For 15 point defects in crystals that contain gallium, maximum shift of a host atom, defect formation energy and maximum gap near the Fermi level were computed using PBE in VASP 6.6.1, and the results are collected below.

| crystal | crystal structure | defect | max. shift of a host atom (Å) | defect formation energy (eV) | max. gap near the Fermi level (eV) |
|---|---|---|---|---|---|
| GaInCu2S4 | I-4 | In vacancy, cell of 31 atoms | 0.156 | 2.58 | 0.59 |
| Al3Ga2InN6 | P3m1 | In-on-Al antisite (site 2 of 3), cell of 36 atoms | 0.213 | 3.08 | 1.02 |
| GaCuO2 | P6_3/mmc | Cu vacancy, −1% biaxial strain in the (0001) plane, cell of 31 atoms | 0.053 | 1.03 | 1.20 |
| GaInAsP | R3m | Ga vacancy, cell of 27 atoms | 0.282 | 3.64 | 0.40 |
| AlGaIn2N4 | Pm | Ga-on-Al antisite, cell of 32 atoms | 0.064 | 1.70 | 0.51 |
| Ga2AsP | P-4m2 | P-on-As antisite, cell of 32 atoms | 0.068 | -0.16 | 0.83 |
| Al3Ga2Sb2As3 | Cm | Al-on-Ga antisite (next to 4 As), cell of 30 atoms | 0.011 | -0.28 | 0.40 |
| AlGa3O6 | R3 | Ga vacancy (site 3 of 3), cell of 39 atoms | 0.227 | 8.56 | 2.87 |
| Al2GaBAs4 | Pm | Ga vacancy, cell of 31 atoms | 0.409 | 2.71 | 0.22 |
| GaInO3 | R-3 | In-on-Ga antisite, cell of 40 atoms | 0.154 | 0.91 | 1.48 |
| GaBO3 | R-3c | O vacancy, cell of 39 atoms | 0.463 | 5.69 | 2.86 |
| AlGa2InO6 | Cm | Ga vacancy (site 2 of 2), cell of 29 atoms | 0.203 | 8.89 | 1.72 |
| BaLaGaO4 | I4mm | O vacancy (next to 1 Ga), cell of 34 atoms | 0.823 | 4.52 | 2.10 |
| AlGaIn2O6 | R3 | In vacancy (site 1 of 2), cell of 39 atoms | 0.332 | 7.81 | 1.76 |
| GaP | zinc blende | Ga interstitial, cell of 33 atoms | 0.111 | 4.62 | 0.77 |

A higher defect formation energy tends to come with a larger maximum shift of a host atom in this set. The Ga vacancy in AlGa2InO6 and the Ga vacancy in Al2GaBAs4 go against this: the Ga vacancy in AlGa2InO6 has the higher defect formation energy (8.89 eV against 2.71 eV), yet its maximum shift of a host atom is smaller, 0.203 Å against 0.409 Å.

Energies below refer to neutral defects and to atoms exchanged with the pure elements.